## Minimum direct gaps of crystals of space group R-3m

Using GPAW with GLLB-SC, we computed the minimum direct gaps of 8 crystals of space group R-3m, and the table reports the results. All structures used here were relaxed beforehand with r2SCAN. Only the mean atomic mass is not a computed quantity here, as it is determined by the formula.

| crystal | mean atomic mass (u) | minimum direct gap (eV) |
|---|---|---|
| SrCN2 | 31.9 | 7.23 |
| BaCN2 | 44.3 | 6.82 |
| YSeF | 62.3 | 5.26 |
| Zn2GaIn3O8 | 48.1 | 3.28 |
| CaHfN2 | 61.6 | 2.73 |
| NaCoO2 | 28.5 | 2.53 |
| B | 10.8 | 2.47 |
| Pb2SeS | 131.4 | 1.07 |

Sorting the crystals by mean atomic mass does not bring any clear order into their minimum direct gaps.